### Table of volume per atom, effective hole mass and density for crystals that contain aluminium

Using SIESTA 5.4.2 with PBE, I obtained the volume per atom, effective hole mass and density of 7 crystals that contain aluminium, listed in the table below. The column with the mean atomic mass is determined by the formula of each crystal rather than by the calculations.

```
crystal      structure  mean atomic mass (u)  volume per atom (Å³)  hole mass (mₑ)  density (g/cm³)
Al4In3As6P          Cm                  66.6                  25.8           0.154             4.30
AlGa2In3P6        P3m1                  58.1                  24.0           0.210             4.02
Al3Ga2In2P7      I-4m2                  47.6                  22.7           0.246             3.48
Al4As3P           Amm2                  45.5                  23.1           0.253             3.26
HfAl2PbO6        P-3m1                  53.6                  12.7           1.490             7.03
Sc2AlGaO6           R3                  28.3                  10.7           1.657             4.38
AlGaP2O8            C2                  23.9                  14.0           2.977             2.83
```

The smallest volume per atom in this set is that of Sc2AlGaO6 (10.7 Å³), and the largest is that of Al4In3As6P (25.8 Å³). There is a general tendency for the effective hole mass to be smaller when the volume per atom is larger. This does not hold for Al4As3P and Al3Ga2In2P7. Although the volume per atom of Al4As3P is larger (23.1 Å³ compared with 22.7 Å³), its effective hole mass of 0.253 mₑ is larger than the 0.246 mₑ of Al3Ga2In2P7.